Calculations with PBEsol in VASP provide the transverse speed of sound, volume per atom and minimum direct gap of the 11 crystals that contain barium shown in the table below.

| crystal | structure | transverse speed of sound (km/s) | volume per atom (Å³) | minimum direct gap (eV) |
|---|---|---|---|---|
| BaZr2PbO6 | P4/mmm | 3.5 | 14.427 | 3.43 |
| BaH2 | Pnma | 2.0 | 17.828 | 3.16 |
| BaLi4Se2I2 | P4/mmm | 1.6 | 29.040 | 1.35 |
| BaLiBi | P6_3/mmc | 1.9 | 32.107 | 0.58 |
| BaBrF | P4/nmm | 1.9 | 24.852 | 4.69 |
| Ba2NaClO6 | Fm-3m | 3.1 | 12.973 | 0.88 |
| BaTaNO2 | P4/mmm | 3.9 | 13.738 | 0.22 |
| BaSrF4 | R-3m | 2.5 | 17.590 | 6.76 |
| Ba2HfTiO6 | P4mm | 3.7 | 13.610 | 2.49 |
| BaMgS2 | R-3m | 2.6 | 24.103 | 2.52 |
| BaHf2SnO6 | P4/mmm | 3.3 | 14.040 | 3.14 |

Crystals with a higher transverse speed of sound tend, on the whole, to have a smaller volume per atom. One departure concerns BaZr2PbO6 and Ba2NaClO6. With a transverse speed of sound of 3.5 km/s, BaZr2PbO6 exceeds Ba2NaClO6 (3.1 km/s), while its volume per atom, at 14.427 Å³, is larger than that of Ba2NaClO6, at 12.973 Å³. Of the crystals in the table, 5 contain oxygen. Their mean transverse speed of sound is 3.5 km/s, while that of the remaining crystals is 2.1 km/s.

These calculations leave open whether each crystal can be prepared. Some of the structures considered are known only on paper.